# Computed mean nearest-neighbour distance and density for a set of crystals that contain aluminium

This table gives mean nearest-neighbour distance and density for 15 crystals that contain aluminium. The values are not measured. They were calculated with PW91, using SIESTA. The mean atomic mass follows from the chemical formula alone, so it is not a calculated result.

| crystal | mean nearest-neighbour distance (Å) | mean atomic mass (u) | density (g/cm³) |
|---|---|---|---|
| AlGaTlSb3 (Imm2) | 2.755 | 111.06 | 5.54 |
| Al2Ga2Sb3P (Amm2) | 2.565 | 73.71 | 4.37 |
| AlRu (CsCl type) | 2.610 | 64.03 | 7.77 |
| AlAgSeS (I2_12_12_1) | 2.401 | 61.47 | 4.31 |
| Lu2YAlO6 (R32) | 1.992 | 56.18 | 6.82 |
| AlNi2As (Pmc2_1) | 2.374 | 54.82 | 6.65 |
| Al2NiRu (I4/mmm) | 2.549 | 53.43 | 6.85 |
| Al3CuAg (P3m1) | 2.548 | 50.47 | 4.98 |
| YAlIn2N4 (R-3m) | 2.294 | 50.19 | 6.67 |
| AlNiCu (P3m1) | 2.489 | 49.74 | 6.60 |
| InAlN2 (P3m1) | 1.976 | 42.45 | 5.25 |
| SrAl4 (I4/mmm) | 2.811 | 39.11 | 2.88 |
| Al2GaP3 (P3m1) | 2.395 | 36.10 | 2.83 |
| Al2PN (P3m1) | 2.047 | 24.74 | 2.66 |
| Li2Al (Cmcm) | 2.724 | 13.62 | 1.36 |

Of all crystals in the table, SrAl4 has the largest mean nearest-neighbour distance and InAlN2 the smallest. There is no clear trend linking the mean nearest-neighbour distance to the mean atomic mass in this set of crystals. The mean nearest-neighbour distance of AlGaTlSb3 is 2.755 Å and that of Li2Al is 2.724 Å, almost the same. Their mean atomic masses, 111.06 u and 13.62 u, differ clearly.